# Summary of minimum direct gap, density, formation energy and lattice parameter b across crystals of space group P2_1/m that contain sulfur

Calculated minimum direct gap, density, formation energy and lattice parameter b for 11 crystals of space group P2_1/m that contain sulfur are tabulated here. Method: r2SCAN, program: unnamed code.

```
crystal  minimum direct gap (eV)  density (g/cm³)  formation energy (eV/atom)  b (Å)
Ga6S7                       0.50             4.27                     -0.6267  3.644
In3BiS6                     2.01             5.15                     -0.6774  3.889
In6S7                       0.46             4.98                     -0.7272  3.907
HfSnS4                      1.01             5.53                     -0.9889  3.746
GeSO3                       3.91             3.18                     -1.1167  5.242
CdSO3                       3.85             5.10                     -1.3111  5.172
PbSO3                       3.74             6.47                     -1.4056  5.345
HfTiS4                      1.03             5.17                     -1.5603  3.710
ZrHfS4                      1.48             5.42                     -1.7739  3.831
SrSO3                       4.94             3.94                     -2.3667  5.272
BaSO3                       4.87             4.41                     -2.3723  5.500
```

As a rule, though not without exceptions, a crystal with a larger minimum direct gap also has a larger lattice parameter b. Not every pair follows this. For HfTiS4 the minimum direct gap is 1.03 eV, for In6S7 it is 0.46 eV, yet the lattice parameter b of HfTiS4, at 3.710 Å, is smaller than the 3.907 Å of In6S7.

BaSO3 has the largest lattice parameter b (5.500 Å), Ga6S7 the smallest (3.644 Å). Averaged over the 5 crystals that contain oxygen, the lattice parameter b is 5.306 Å, against 3.788 Å for the remaining ones.